## Calculated minimum direct gap and birefringence for crystals that contain nitrogen

The following table gives the minimum direct gap and birefringence of 6 crystals that contain nitrogen. The values are results of PBE calculations carried out in Quantum ESPRESSO. The structures used here come from an earlier relaxation carried out with PBEsol.

| crystal | structure | minimum direct gap (eV) | birefringence, extraordinary less ordinary index |
|---|---|---|---|
| BN | wurtzite | 8.36 | 0.037 |
| Si3N4 | P6_3/m | 4.52 | 0.020 |
| Si3N4 | Fd-3m | 3.44 | 0.000 |
| Al3BN4 | P-43m | 3.37 | 0.000 |
| TiNF | half-Heusler | 2.36 | 0.000 |
| Sc2InN3 | P-3m1 | 2.11 | -0.060 |

Sorting the table by birefringence shows the minimum direct gap increasing for the most part. The highest birefringence belongs to BN (0.037) and the lowest to Sc2InN3 (-0.060).